Calculated band gaps for crystals that contain oxygen

What follows is a table of 8 crystals that contain oxygen. The band gaps in it were calculated at the LDA (VWN) level with FLEUR. Before these calculations, the structures had been relaxed with a different method, LDA. The mean atomic mass isn't a calculated result. It follows directly from the chemical formula.

```json
[
  {"crystal": "SrNbO3 (P4/mbm)", "mean atomic mass (u)": 45.7, "band gap (eV)": 0.00},
  {"crystal": "Mn2NiAuO4 (Pmmm)", "mean atomic mass (u)": 53.7, "band gap (eV)": 0.00},
  {"crystal": "SnO2 (P4_2/mnm)", "mean atomic mass (u)": 50.2, "band gap (eV)": 1.09},
  {"crystal": "SnO2 (rutile)", "mean atomic mass (u)": 50.2, "band gap (eV)": 1.09},
  {"crystal": "GeO2 (P4_2/mnm)", "mean atomic mass (u)": 34.9, "band gap (eV)": 1.82},
  {"crystal": "TiOF2 (P4/mmm)", "mean atomic mass (u)": 25.5, "band gap (eV)": 2.11},
  {"crystal": "LaAlO3 (cubic perovskite)", "mean atomic mass (u)": 42.8, "band gap (eV)": 3.49},
  {"crystal": "HfO2 (P4_2/mnm)", "mean atomic mass (u)": 70.2, "band gap (eV)": 3.90}
]
```

Band gap and mean atomic mass don't seem to be connected in any obvious way here.